For 15 crystals of three elements, the minimum optical phonon frequency, density of states near the Fermi level and Fermi velocity were calculated with r2SCAN using the unnamed code and are given below.

```
crystal     structure  min. optical phonon at Γ (cm⁻¹)  DOS within 0.2 eV of the Fermi level (states/eV per atom)  mean Fermi velocity (×10⁵ m/s)
TaPbSe2         P-6m2                               22                                                       0.39                             5.5
CuAgSb2         P-3m1                               55                                                       0.42                             7.4
TaAl2Ni        I4/mmm                              120                                                       0.61                             3.7
AlCoAg           I4mm                              135                                                       0.43                             4.8
WMoC              R3m                              136                                                       0.46                             6.1
AlNiAg2         F-43m                              136                                                       0.40                             8.9
NbAl2Ni        I4/mmm                              137                                                       0.70                             3.1
Zn2NiCu          Pmmm                              138                                                       0.38                             7.0
Al2CuRh       Heusler                              140                                                       0.33                             8.9
AlGaAu   half-Heusler                              159                                                       0.28                            12.1
ZrNbSi2          R-3m                              161                                                       0.54                             4.0
Ti2AlRu        P4/mmm                              171                                                       0.87                             2.4
MnRh2Ge       Heusler                              181                                                       0.30                             5.6
TiVC2          P4/mmm                              281                                                       0.41                             4.6
YHF      half-Heusler                              300                                                       0.39                             4.6
```

Within this set, knowing the density of states near the Fermi level of a crystal says little about its minimum optical phonon frequency. YHF shows the highest minimum optical phonon frequency in the table, 300 cm⁻¹, while TaPbSe2 shows the lowest, 22 cm⁻¹.